**Table of density of states near the Fermi level and distance to the site's neighbours, point defects in crystals that contain copper**

Calculated density of states near the Fermi level and distance to the site's neighbours for 12 point defects in crystals that contain copper follow. Method: PBEsol, program: unnamed code.

```
crystal     crystal structure                      defect  DOS within 0.4 eV of the Fermi level (states/eV per atom)  mean distance to neighbours (Å)
Cu3Sn                P6_3/mmc  Zn-doped, cell of 24 atoms                                                       0.28                            2.622
TlCu2Te2               I4/mmm                      10% Ni                                                       0.37                            2.634
LaCuO3                   R-3c                      25% Cd                                                       0.28                            2.131
Ni4CuAuSn2               R-3m                    6.25% Co                                                       0.59                            2.789
Ni3Cu3Sb2               P-4m2                      25% Si                                                       0.56                            2.543
AlCu                     C2/m  Co-doped, cell of 30 atoms                                                       0.23                            2.532
CuPt7                   Fm-3m  Ag-doped, cell of 32 atoms                                                       1.17                            2.793
CuAu                   P4/mmm  Mn-doped, cell of 32 atoms                                                       0.31                            2.744
Al2Ni3Cu3               P-4m2  Au-doped, cell of 32 atoms                                                       0.38                            2.595
YMgCu                   P-62m                    16.7% Lu                                                       0.82                            3.112
BeCu2GeSe4              I-42m  Sb-doped, cell of 32 atoms                                                       0.23                            2.503
MgCu2O3                  Pmmn                     8.33% C                                                       0.31                            2.027
```

A higher density of states near the Fermi level generally goes with a larger distance to the site's neighbours, though not in every case. Ni3Cu3Sb2 with 25% Si and Mn-doped CuAu break the pattern. Density of states near the Fermi level: 0.56 states/eV per atom for Ni3Cu3Sb2 with 25% Si, 0.31 states/eV per atom for Mn-doped CuAu. Distance to the site's neighbours: 2.543 Å for Ni3Cu3Sb2 with 25% Si, 2.744 Å for Mn-doped CuAu, so the distance to the site's neighbours of Ni3Cu3Sb2 with 25% Si is smaller. MgCu2O3 with 8.33% C is also an exception: it has the higher density of states near the Fermi level (0.31 states/eV per atom against 0.23 states/eV per atom for Co-doped AlCu), yet its distance to the site's neighbours is smaller, at 2.027 Å against 2.532 Å.